**Calculated mean nearest-neighbour distance and band gap of crystals of space group R3m that contain phosphorus**

In this round I calculated mean nearest-neighbour distance and band gap for 9 crystals of space group R3m that contain phosphorus using ABINIT with PBEsol, and I list the values here. Unlike the other columns, the mean atomic mass needs no calculation beyond the formula.

\begin{tabular}{lrrr}
\hline
crystal & mean nearest-neighbour distance (Å) & band gap (eV) & mean atomic mass (u) \\
\hline
Al2AsP & 2.39 & 1.3 & 39.96 \\
Ga4AsP3 & 2.37 & 1.2 & 55.84 \\
AlInAsP & 2.43 & 1.1 & 61.92 \\
Ga2AsP & 2.38 & 0.9 & 61.34 \\
GaInP2 & 2.40 & 0.6 & 61.62 \\
GaSbP2 & 2.42 & 0.0 & 63.36 \\
AlB3As2P2 & 2.07 & 0.0 & 33.90 \\
BSbAsP & 2.14 & 0.0 & 59.62 \\
GaBAsP & 2.15 & 0.0 & 46.61 \\
\hline
\end{tabular}

I see a general tendency for a higher mean atomic mass to go with a larger mean nearest-neighbour distance. I note an exception in BSbAsP compared with Al2AsP: its mean atomic mass is higher (59.62 u versus 39.96 u), while its mean nearest-neighbour distance is smaller (2.14 Å versus 2.39 Å). I find the largest mean nearest-neighbour distance for AlInAsP, at 2.43 Å, and the smallest mean nearest-neighbour distance for AlB3As2P2, at 2.07 Å.